Mean nearest-neighbour distance and density for a set of crystals of three elements

Using SevenNet 0.13.0 with SevenNet-0+D3(BJ), we obtained the mean nearest-neighbour distance and density of 9 crystals of three elements, listed below.

```
crystal  structure  mean nearest-neighbour distance (Å)  density (g/cm³)
HgCdTe2         Cm                                 2.83             6.73
Rb2ZnF4     I4/mmm                                 2.27             4.32
ZrTiO4        Pmmm                                 2.01             4.73
MgZnO2      Pmn2_1                                 1.98             4.20
MgZn2S3       C222                                 2.36             3.40
Ca3GeO        Imma                                 2.52             3.38
BaGa2O4     P6_322                                 1.99             4.99
LuTaO4        P2_1                                 2.04            10.07
ZnCd5O6       P31m                                 2.11             6.34
```

Across these crystals, the density gives little guide to the mean nearest-neighbour distance. Among these crystals, LuTaO4 has the highest density (10.07 g/cm³) and Ca3GeO the lowest (3.38 g/cm³).